Below you will find 15 crystals of space group P4/mmm, each with its maximum atomic spin moment and formation energy as calculated in SIESTA with PBE.

| crystal | max. spin moment of an atom (μB) | formation energy (eV/atom) |
|---|---|---|
| CoCu2Ag | 1.654 | 0.21 |
| NiAu | 0.367 | 0.13 |
| Ni7Au | 0.685 | 0.07 |
| MnNi2Mo | 3.275 | -0.01 |
| Fe4Co3Pt | 2.842 | -0.08 |
| Fe4Ni3Pt | 2.802 | -0.12 |
| Ta2MnFe | 1.138 | -0.19 |
| Mn2ZnPt | 3.766 | -0.23 |
| AlFeNi2 | 2.798 | -0.32 |
| Al2CoIr | 0.331 | -0.80 |
| Ba2VAlSe6 | 1.323 | -1.19 |
| VZnSO2 | 0.804 | -1.43 |
| CrWO6 | 0.216 | -1.66 |
| Ca4Mn2Ga2O11 | 2.575 | -2.28 |
| RbYV2O6 | 0.945 | -2.64 |

Of the crystals in the table, Mn2ZnPt has the largest maximum atomic spin moment (3.766 μB) and CrWO6 the smallest maximum atomic spin moment (0.216 μB). In this table the maximum atomic spin moment and the formation energy show no clear relation to each other. If you separate out the 3 crystals that contain platinum, their mean maximum atomic spin moment is 3.137 μB, compared with 1.343 μB for the rest.